**Crystals of space group P3m1: isotopically pure lattice thermal conductivity at 300 K and elastic constant C12**

Isotopically pure lattice thermal conductivity at 300 K and elastic constant C12 of 12 crystals of space group P3m1, from PBEsol calculations in GPAW.

| crystal | lattice thermal conductivity at 300 K, single isotopes (W/(m K)) | C12 (GPa) |
|---|---|---|
| TiSi2C3 | 134.21 | 114.8 |
| InAlN2 | 89.61 | 111.7 |
| Si3Ge | 66.44 | 50.3 |
| MgGeN2 | 65.21 | 100.0 |
| ZrGeC2 | 51.87 | 93.2 |
| Al3As2P | 47.39 | 49.6 |
| Al2AsP | 46.08 | 55.6 |
| ZrSiC2 | 37.60 | 97.2 |
| ZnBeS2 | 34.29 | 57.8 |
| Al2BAs3 | 29.39 | 45.8 |
| Al2InAs3 | 20.41 | 43.1 |
| Zn2TeS | 10.31 | 43.5 |

Of all entries, TiSi2C3 has the highest isotopically pure lattice thermal conductivity at 300 K and Zn2TeS the lowest isotopically pure lattice thermal conductivity at 300 K, with 134.21 W/(m K) and 10.31 W/(m K). Isotopically pure lattice thermal conductivity at 300 K and elastic constant C12 tend to rise together in this table. For Si3Ge the isotopically pure lattice thermal conductivity at 300 K is higher than for ZrSiC2 (66.44 W/(m K), 37.60 W/(m K)), but the elastic constant C12 is lower (50.3 GPa, 97.2 GPa). Mean isotopically pure lattice thermal conductivity at 300 K: 79.42 W/(m K) for the 3 crystals that contain silicon, 43.84 W/(m K) for the rest.